Table of minimum direct gaps, calculated with LDA+U in Quantum ESPRESSO, covering 9 crystals that contain oxygen. All crystal structures had first been relaxed with r2SCAN. The mean atomic mass needs no calculation beyond the formula.

| crystal | structure | minimum direct gap (eV) | mean atomic mass (u) |
|---|---|---|---|
| SnO2 | rutile | 0.910 | 50 |
| TiSiO4 | Cmmm | 1.407 | 23 |
| TiO2 | rutile | 2.074 | 27 |
| TiMnO3 | R3c | 2.180 | 30 |
| NaYCo4O8 | F-43m | 2.305 | 34 |
| Zn2Al3GaO8 | Cm | 2.672 | 29 |
| ZrMnO3 | R3c | 3.058 | 39 |
| MgTi2O5 | Cmcm | 3.287 | 25 |
| HfO2 | rutile | 3.887 | 70 |

The largest minimum direct gap in the table is that of HfO2 (3.887 eV), the smallest that of SnO2 (0.910 eV). Plotted against the mean atomic mass, the minimum direct gap would show no clear pattern for these entries.